### Calculated Fermi velocity, c-axis Drude plasma energy and formation energy of crystals of space group I4/mmm

For 9 crystals of space group I4/mmm, the table gives the Fermi velocity, c-axis Drude plasma energy and formation energy as calculated with r2SCAN in the unnamed code.

| crystal | mean Fermi velocity (×10⁵ m/s) | c-axis Drude plasma energy (eV) | formation energy (eV/atom) |
|---|---|---|---|
| TiPd2 | 3.4 | 3.208 | -0.6568 |
| NbPd3 | 4.8 | 3.660 | -0.4466 |
| TiNbAl2 | 4.3 | 4.965 | -0.4450 |
| LaC2 | 7.5 | 6.560 | -0.4000 |
| Ti2AlCu | 3.2 | 4.359 | -0.2613 |
| Ta2AlRu | 4.1 | 5.715 | -0.2138 |
| VMo2 | 7.1 | 6.986 | -0.1339 |
| Pd2W | 2.0 | 2.049 | 0.1218 |
| Cu2Ir | 3.9 | 3.741 | 0.1389 |

VMo2 shows the highest c-axis Drude plasma energy in the table, at 6.986 eV, while Pd2W has the lowest, at 2.049 eV. Most crystals that have a higher c-axis Drude plasma energy also show a higher Fermi velocity.

One departure is seen for Ti2AlCu, whose c-axis Drude plasma energy of 4.359 eV is higher than the 3.660 eV of NbPd3, while its Fermi velocity of 3.2 ×10⁵ m/s is lower than the 4.8 ×10⁵ m/s of NbPd3. Averaging the c-axis Drude plasma energy gives 2.972 eV over the 3 crystals that contain palladium and 5.388 eV over the others.